# Minimum direct gap, volume per atom, formation energy and effective electron mass: results for crystals that contain hafnium

Below are 16 crystals that contain hafnium with their minimum direct gap, volume per atom, formation energy and effective electron mass. We computed them with r2SCAN, using the unnamed code.

```json
[
  {"crystal": "HfZnCu2Se4", "structure": "I-4", "minimum direct gap (eV)": 1.6, "volume per atom (Å³)": 22.94, "formation energy (eV/atom)": -0.7479, "electron mass (mₑ)": 0.543},
  {"crystal": "ZrHfGe2O8", "structure": "C2/m", "minimum direct gap (eV)": 2.7, "volume per atom (Å³)": 11.34, "formation energy (eV/atom)": -2.5183, "electron mass (mₑ)": 1.010},
  {"crystal": "ZrHfPb2O6", "structure": "Fm-3m", "minimum direct gap (eV)": 2.9, "volume per atom (Å³)": 14.25, "formation energy (eV/atom)": -2.6907, "electron mass (mₑ)": 0.288},
  {"crystal": "HfTi2SnO8", "structure": "P2", "minimum direct gap (eV)": 3.6, "volume per atom (Å³)": 12.65, "formation energy (eV/atom)": -3.0301, "electron mass (mₑ)": 1.356},
  {"crystal": "Hf2Sn3O10", "structure": "Cmmm", "minimum direct gap (eV)": 3.2, "volume per atom (Å³)": 12.31, "formation energy (eV/atom)": -2.6117, "electron mass (mₑ)": 0.356},
  {"crystal": "SrHfSnPbO6", "structure": "Pmmm", "minimum direct gap (eV)": 4.0, "volume per atom (Å³)": 13.74, "formation energy (eV/atom)": -2.5983, "electron mass (mₑ)": 0.527},
  {"crystal": "HfSi3O8", "structure": "C222", "minimum direct gap (eV)": 5.7, "volume per atom (Å³)": 9.83, "formation energy (eV/atom)": -2.8924, "electron mass (mₑ)": 1.924},
  {"crystal": "HfSn3O8", "structure": "C222", "minimum direct gap (eV)": 3.2, "volume per atom (Å³)": 13.75, "formation energy (eV/atom)": -2.2683, "electron mass (mₑ)": 0.335},
  {"crystal": "ZrHf3O8", "structure": "I-42m", "minimum direct gap (eV)": 5.1, "volume per atom (Å³)": 11.15, "formation energy (eV/atom)": -3.7453, "electron mass (mₑ)": 0.909},
  {"crystal": "HfSi2O6", "structure": "C222", "minimum direct gap (eV)": 5.8, "volume per atom (Å³)": 16.84, "formation energy (eV/atom)": -3.1493, "electron mass (mₑ)": 0.563},
  {"crystal": "ZrHfSi2O8", "structure": "I-4m2", "minimum direct gap (eV)": 5.7, "volume per atom (Å³)": 10.86, "formation energy (eV/atom)": -3.4377, "electron mass (mₑ)": 2.172},
  {"crystal": "HfSiC2", "structure": "P6_3mc", "minimum direct gap (eV)": 1.4, "volume per atom (Å³)": 13.12, "formation energy (eV/atom)": -0.1901, "electron mass (mₑ)": 0.340},
  {"crystal": "HfSi7C8", "structure": "R3m", "minimum direct gap (eV)": 1.4, "volume per atom (Å³)": 10.99, "formation energy (eV/atom)": -0.2700, "electron mass (mₑ)": 0.508},
  {"crystal": "SrHf2PbO6", "structure": "P4mm", "minimum direct gap (eV)": 3.9, "volume per atom (Å³)": 14.13, "formation energy (eV/atom)": -3.1760, "electron mass (mₑ)": 0.519},
  {"crystal": "BaSrZrHfO6", "structure": "Pmmm", "minimum direct gap (eV)": 4.1, "volume per atom (Å³)": 14.42, "formation energy (eV/atom)": -3.6020, "electron mass (mₑ)": 0.509},
  {"crystal": "HfPtSi", "structure": "half-Heusler", "minimum direct gap (eV)": 2.5, "volume per atom (Å³)": 18.66, "formation energy (eV/atom)": -1.1099, "electron mass (mₑ)": 1.039}
]
```

Crystals with a higher formation energy mostly have a smaller minimum direct gap. HfSi3O8 is an exception. Its formation energy is higher than that of SrHf2PbO6 (-2.8924 eV/atom against -3.1760 eV/atom), but its minimum direct gap is larger (5.7 eV against 3.9 eV). The 12 crystals that contain oxygen have a mean formation energy of -2.9767 eV/atom. For the others, the mean is -0.5795 eV/atom.